The table lists the minimum direct gap and mean nearest-neighbour distance of 10 sheets that contain indium, calculated with r2SCAN+D3(BJ) in the unnamed code.

| crystal | form | minimum direct gap (eV) | mean nearest-neighbour distance (Å) |
|---|---|---|---|
| InSbSe3 | single layer | 1.506 | 2.76 |
| ScInTeSe2 | single layer | 1.424 | 2.76 |
| In2TeSe | 2 layers | 1.233 | 2.74 |
| Ga4In2SeS5 | single layer | 2.489 | 2.39 |
| InBiTe3 | single layer | 1.244 | 3.00 |
| GaInTe2 | single layer | 1.788 | 2.68 |
| In2SeS | single layer | 2.211 | 2.58 |
| Ga3InSe4 | single layer | 2.372 | 2.47 |
| AlIn3Se4 | 2 layers | 2.055 | 2.54 |
| GaIn3Se3S | single layer | 2.171 | 2.52 |

As the minimum direct gap increases, the mean nearest-neighbour distance tends to decrease. One departure from the trend concerns InSbSe3 and In2TeSe. The minimum direct gap is 1.506 eV for InSbSe3 and 1.233 eV for In2TeSe, while the mean nearest-neighbour distance is 2.76 Å and 2.74 Å respectively, so the mean nearest-neighbour distance of InSbSe3 is larger.